Crystals of three elements and their calculated formation energy, mean nearest-neighbour distance and maximum zone-centre phonon frequency without LO shift

The table below gives the formation energy, mean nearest-neighbour distance and maximum zone-centre phonon frequency without LO shift of 9 crystals of three elements, as calculated with PET-OMat-S in UPET 0.3.1.

```
crystal              formation energy (eV/atom)  mean nearest-neighbour distance (Å)  max. phonon at Γ, no LO shift (cm⁻¹)
Y2MgS4 (P-6m2)                          -1.6792                               2.5292                                   426
Na2NiCl4 (I4_1/amd)                     -1.3651                               2.4394                                   263
Rb2WI6 (Fm-3m)                          -0.8281                               3.0700                                   153
Ti3AlC (Pm-3m)                          -0.6235                               2.2625                                   699
Sc3MoN (Pm-3m)                          -0.5450                               2.3806                                   435
Ti3CrC2 (P6_3/mmc)                      -0.5003                               2.2186                                   701
Ti4Al7Rh (Pmmm)                         -0.4903                               2.7529                                   352
CaSn2Sb2 (P-3m1)                        -0.2563                               3.1449                                   115
VAgTe2 (R-3m)                           -0.1052                               2.8499                                   196
```

Crystals with a larger mean nearest-neighbour distance tend, on the whole, to have a lower maximum zone-centre phonon frequency without LO shift. The tendency does not hold for Y2MgS4 and Na2NiCl4. With a mean nearest-neighbour distance of 2.5292 Å, Y2MgS4 lies above Na2NiCl4 at 2.4394 Å, yet the maximum zone-centre phonon frequency without LO shift of Y2MgS4 is higher, with 426 cm⁻¹ against 263 cm⁻¹. Taking separately the 3 crystals that contain titanium, one obtains a mean maximum zone-centre phonon frequency without LO shift of 584 cm⁻¹. The remaining crystals give 265 cm⁻¹.